### Mean nearest-neighbour distance, electron affinity, ionisation energy and band gap across films that contain sulfur

Take 14 films that contain sulfur. Their mean nearest-neighbour distance, electron affinity, ionisation energy and band gap were worked out with PBEsol in VASP, and that is what the table shows.

| crystal | crystal structure | film | mean nearest-neighbour distance (Å) | electron affinity (eV) | ionisation energy (eV) | band gap (eV) |
|---|---|---|---|---|---|---|
| HgS(11-20) | wurtzite | 4.2 Å | 2.4284 | 4.14 | 5.64 | 1.50 |
| Be4CdSe2S3(11-20) | R3m | 7.2 Å | 2.1128 | 3.36 | 6.06 | 2.70 |
| Zr3Sn3Se2S10(110) | – | 8 Å, Se at the surface | 2.4562 | 5.33 | 6.06 | 0.73 |
| CuAgS(010) | Cmcm | 13.4 Å | 2.2654 | 4.60 | 4.84 | 0.24 |
| MgCd2S3(010) | Imm2 | 12.2 Å | 2.4540 | 4.30 | 6.32 | 2.01 |
| Cd5Se2S3(100) | I-4m2 | 6.3 Å | 2.5149 | 4.15 | 5.68 | 1.53 |
| Cd3Se2S(11-20) | P-3m1 | 3.9 Å | 2.5350 | 4.33 | 5.24 | 0.91 |
| CsLuS2(11-20) | P6_3/mmc | 7.9 Å | 2.7493 | 1.72 | 4.23 | 2.51 |
| Hf2SO3(100) | – | 10 Å, S at the surface | 2.0898 | 5.08 | 6.56 | 1.48 |
| Li2GePbS4(100) | I-42m | 6.5 Å | 2.3521 | 4.27 | 6.37 | 2.09 |
| Mg5SeS4(11-20) | R3m | 6.0 Å | 2.4000 | 3.12 | 5.98 | 2.86 |
| Cd2SeS(11-20) | R-3m | 3.9 Å | 2.5129 | 4.34 | 5.29 | 0.95 |
| ZnS(110) | zinc blende | 3.8 Å | 2.2377 | 3.23 | 6.07 | 2.84 |
| Na2S(111) | – | 11 Å, Na at the surface | 2.8016 | 1.66 | 4.06 | 2.41 |

If you run down the column, Mg5SeS4(11-20) has the largest band gap at 2.86 eV, and CuAgS(010) has the smallest at 0.24 eV. Looking across the table, a larger electron affinity tends to come with a smaller band gap. An exception is ZnS(110): its electron affinity is larger than that of Na2S(111) (3.23 eV against 1.66 eV), yet its band gap is larger (2.84 eV against 2.41 eV). For MgCd2S3(010) and Cd3Se2S(11-20) the electron affinity barely differs (4.30 eV, 4.33 eV), whereas the band gap clearly does (2.01 eV, 0.91 eV).